**Table of effective electron mass, minimum direct gap and volume per atom, crystals of space group Pmn2_1**

The following table contains the effective electron mass, minimum direct gap and volume per atom of 12 crystals of space group Pmn2_1. All values are calculated, using PBE in VASP 6.6.1.

| crystal | electron mass (mₑ) | minimum direct gap (eV) | volume per atom (Å³) |
|---|---|---|---|
| SiGeO4 | 0.3 | 2.56 | 8.9 |
| In2PCl | 0.2 | 0.47 | 26.1 |
| MgPbF4 | 1.8 | 4.73 | 13.7 |
| Sc2ZrPbO6 | 4.9 | 3.06 | 12.8 |
| Cs2InAuI6 | 0.4 | 0.33 | 46.6 |
| OsTeSe | 0.4 | 0.90 | 21.3 |
| Li3PO4 | 0.6 | 6.02 | 9.9 |
| SrMgF4 | 0.5 | 6.05 | 13.0 |
| Cd2SeS | 0.1 | 0.66 | 27.9 |
| MgAu2SiS4 | 0.5 | 1.88 | 23.3 |
| CaSO4 | 0.5 | 5.99 | 13.6 |
| SnSiO4 | 0.3 | 1.71 | 10.2 |

Crystals with a larger minimum direct gap tend to have a smaller volume per atom. The tendency does not hold for MgPbF4 and SnSiO4. Although the minimum direct gap of MgPbF4 is larger (4.73 eV, compared with 1.71 eV), its volume per atom of 13.7 Å³ is larger than the 10.2 Å³ of SnSiO4. Taking the 5 crystals that contain oxygen as a group gives a mean volume per atom of 11.1 Å³, compared with 24.6 Å³ for the rest of the table. Of the crystals in the table, Cs2InAuI6 has the largest volume per atom (46.6 Å³) and SiGeO4 the smallest (8.9 Å³).

Measured volumes are generally slightly smaller than those from PBE, and measured densities correspondingly slightly higher.